# Mean nearest-neighbour distance and band gap across a set of crystals that contain scandium

Calculations with PBEsol in VASP provide the mean nearest-neighbour distance and band gap of the 14 crystals that contain scandium gathered in the table below.

```
crystal    structure  mean nearest-neighbour distance (Å)  band gap (eV)
ScTi7          P-6m2                                2.856            0.0
ScInNi2      Heusler                                2.679            0.0
KLi6Sc          R-3m                                3.001            0.0
Sc2Pd2Pb      P4/mbm                                2.797            0.0
Sc2GeSe         R-3m                                2.702            0.0
Sc4GaN5         R-3m                                2.206            0.3
ScInN2          Pmmm                                2.254            1.1
ScAlGa2S6         R3                                2.393            1.4
ScH2F         P4/mmm                                1.952            2.0
MgSc2O4          R3m                                2.015            2.9
ScAl2InO6      P-3m1                                1.925            2.9
CsScTl2F6       I4/m                                2.250            4.0
Sc3AlO6           R3                                1.972            4.3
LaScSi2O7         C2                                1.738            4.7
```

The mean nearest-neighbour distances range from 1.738 Å for LaScSi2O7 up to 3.001 Å for KLi6Sc. A tendency can be seen between the two properties, in that a larger mean nearest-neighbour distance usually comes with a smaller band gap. A departure from this tendency is seen for CsScTl2F6 and ScH2F. Of the two, CsScTl2F6 has the larger mean nearest-neighbour distance, 2.250 Å compared with 1.952 Å, whereas its band gap, 4.0 eV, is larger than the 2.0 eV of ScH2F. The tendency is broken as well by ScAlGa2S6 and Sc4GaN5. Of the two, ScAlGa2S6 has the larger mean nearest-neighbour distance (2.393 Å against 2.206 Å), whereas its band gap is larger: 1.4 eV for ScAlGa2S6 and 0.3 eV for Sc4GaN5. Although the mean nearest-neighbour distance of Sc4GaN5 (2.206 Å) is close to that of CsScTl2F6 (2.250 Å), the two are clearly apart in band gap, with 0.3 eV against 4.0 eV.